Calculated band gaps for 11 crystals of space group R-3m are tabulated here. Method: vdW-DF-cx, program: Quantum ESPRESSO 7.5. Geometries come from an earlier relaxation with PBE. The mean atomic mass follows directly from the formula and is not a calculated value.

| crystal | band gap (eV) | mean atomic mass (u) |
|---|---|---|
| NaLiBi2F12 | 2.502 | 42.2 |
| Al3Cu | 0.000 | 36.1 |
| CuMo3 | 0.000 | 87.8 |
| NaLiSb2F12 | 4.819 | 31.3 |
| Sc2In3N5 | 1.236 | 50.4 |
| ZrTaGe2 | 0.000 | 104.4 |
| NaLiP2F12 | 7.283 | 20.0 |
| NaScF4 | 6.146 | 24.0 |
| CsNaF2 | 5.598 | 48.5 |
| ZrTaC2 | 0.000 | 74.0 |
| Sn2TeSe | 0.000 | 111.0 |

- The band gap tends to fall as the mean atomic mass rises, with some exceptions.
- Not every pair follows this. For Sc2In3N5 the mean atomic mass is 50.4 u, for Al3Cu it is 36.1 u, yet the band gap of Sc2In3N5, at 1.236 eV, is larger than the 0.000 eV of Al3Cu.
- The 5 crystals that contain sodium have a mean band gap of 5.270 eV. The others average 0.206 eV.

Calculations like these leave open whether each crystal can be made. A few have never existed outside of paper.